For 9 crystals of the WC type, the table gives the density and volume per atom as obtained from PBEsol+D3(BJ) calculations carried out with VASP.

| crystal | density (g/cm³) | volume per atom (Å³) |
|---|---|---|
| TiAl | 4.0 | 15.54 |
| TiC | 4.9 | 10.23 |
| AlSn | 5.2 | 23.47 |
| ScNb | 6.0 | 18.95 |
| CdS | 6.1 | 19.77 |
| PbS | 8.0 | 24.72 |
| HfTi | 10.2 | 18.46 |
| RhRu | 12.9 | 13.11 |
| WC | 16.0 | 10.14 |

For these crystals, the density and the volume per atom appear to be unrelated. It is useful to keep in mind that density equals the mean atomic mass over the volume per atom. If the mass is given in u and the volume in Å³, a factor of 1.6605 converts the result to g/cm³. The volume per atom ranges from 10.14 Å³ for WC to 24.72 Å³ for PbS.